## Calculated distance to the site's neighbours and change in volume per atom of point defects in crystals that contain strontium

For 7 point defects in crystals that contain strontium, the distance to the site's neighbours and change in volume per atom were calculated with SevenNet-0 using SevenNet 0.13.0, and the results are gathered in the following table.

| crystal | crystal structure | defect | mean distance to neighbours (Å) | change in volume (%) |
|---|---|---|---|---|
| SrCaSb | I4/mmm | Pb-doped, cell of 30 atoms | 3.448 | 0.62 |
| SrMg2As2 | P-3m1 | Sb-doped, −3% biaxial strain in the (0001) plane, cell of 30 atoms | 2.872 | 1.54 |
| SrSnF4 | R-3m | H-doped, cell of 24 atoms | 2.440 | 1.79 |
| SrS2 | I4/mcm | P-doped, cell of 24 atoms | 2.048 | 0.36 |
| Sr2HfRuO6 | I4/m | 16.7% N | 2.021 | 1.05 |
| Sr6GaN5 | P6_3/mcm | O-doped, cell of 24 atoms | 1.967 | 0.01 |
| SrAs2O6 | P-31m | Ge-doped, cell of 27 atoms | 1.919 | -0.23 |

The largest distance to the site's neighbours in the table is found for Pb-doped SrCaSb, namely 3.448 Å, and the smallest for Ge-doped SrAs2O6, namely 1.919 Å. In most cases, a crystal whose change in volume per atom is larger than that of another also has the larger distance to the site's neighbours of the two, though some pairs depart from this pattern. The comparison between H-doped SrSnF4 and Pb-doped SrCaSb does not fit this picture. The change in volume per atom of H-doped SrSnF4 is 1.79 %, larger than the 0.62 % of Pb-doped SrCaSb, but the distance to the site's neighbours of H-doped SrSnF4 is smaller, at 2.440 Å compared with 3.448 Å.